**Computed maximum shift of a host atom, outward shift of the neighbours and defect formation energy across nitrogen vacancies**

Using UPET with PET-OMat-S, we computed the maximum shift of a host atom, outward shift of the neighbours and defect formation energy for a set of 10 nitrogen vacancies, listed in the table that follows.

```
crystal   crystal structure                                     defect  max. shift of a host atom (Å)  mean outward shift of neighbours (Å)  defect formation energy (eV)
Al6PN5                 P3m1  N vacancy (site 5 of 5), cell of 35 atoms                          0.064                                 -0.02                         5.131
Al2GaN3                  Cm  N vacancy (site 6 of 6), cell of 23 atoms                          0.150                                 -0.03                         4.221
GaAl3N4                  Cm  N vacancy (site 6 of 8), cell of 31 atoms                          0.151                                 -0.03                         4.131
Sc7AlN8                P2/m  N vacancy (site 1 of 4), cell of 31 atoms                          0.072                                  0.06                         3.727
Y2ScAlN4                R3m  N vacancy (site 1 of 8), cell of 47 atoms                          0.079                                  0.08                         3.492
Zr2HfN3               P-3m1  N vacancy (site 3 of 3), cell of 35 atoms                          0.075                                  0.07                         3.223
Ta5NbN6                  Pm  N vacancy (site 1 of 6), cell of 23 atoms                          0.071                                 -0.01                         2.775
Ti2CN                  R-3m                N vacancy, cell of 27 atoms                          0.086                                  0.08                         2.669
TaMoN2                P-3m1                N vacancy, cell of 35 atoms                          0.024                                  0.02                         2.403
Sc3InN4                Pmmm  N vacancy (site 3 of 3), cell of 31 atoms                          0.229                                 -0.01                         2.235
```

The largest maximum shift of a host atom belongs to the N vacancy in Sc3InN4 and the smallest maximum shift of a host atom to the N vacancy in TaMoN2, with 0.229 Å and 0.024 Å respectively. Sorting by outward shift of the neighbours leaves the maximum shift of a host atom without a clear pattern.

The energies below are for neutral defects, taking the pure elements as the source and sink of atoms.